Here we look at 18 elemental crystals. For each one, RPBE calculations in VASP 6.6.1 gave the density and volume per atom shown in the table.

| crystal | structure | density (g/cm³) | volume per atom (Å³) |
|---|---|---|---|
| Mn | hcp | 8.22 | 11.1 |
| Cu | C2/m | 8.48 | 12.4 |
| Rh | fcc | 11.95 | 14.3 |
| P | P6/mmm | 3.54 | 14.5 |
| Si | P-1 | 3.15 | 14.8 |
| Re | hcp | 20.49 | 15.1 |
| H | I4/mmm | 0.11 | 15.8 |
| Pd | fcc | 11.16 | 15.8 |
| W | hcp | 18.20 | 16.8 |
| Al | C2/c | 2.49 | 18.0 |
| Ta | P6/mmm | 15.81 | 19.0 |
| Ge | bcc | 6.08 | 19.8 |
| Ge | fcc | 6.01 | 20.1 |
| Ta | diamond | 10.28 | 29.2 |
| Sb | Fddd | 6.69 | 30.2 |
| Lu | fcc | 9.49 | 30.6 |
| Sr | P6/mmm | 2.46 | 59.1 |
| Ba | bcc | 3.30 | 69.0 |

The density ranges from 0.11 g/cm³ for H up to 20.49 g/cm³ for Re. Knowing the density of a crystal here tells you little about its volume per atom. The density of a crystal equals its mean atomic mass over its volume per atom. If these are in u and Å³, a factor of 1.6605 converts the ratio to g/cm³. With 2.49 g/cm³ and 2.46 g/cm³, Al and Sr are close in density, yet their volume per atom is quite different, 18.0 Å³ and 59.1 Å³.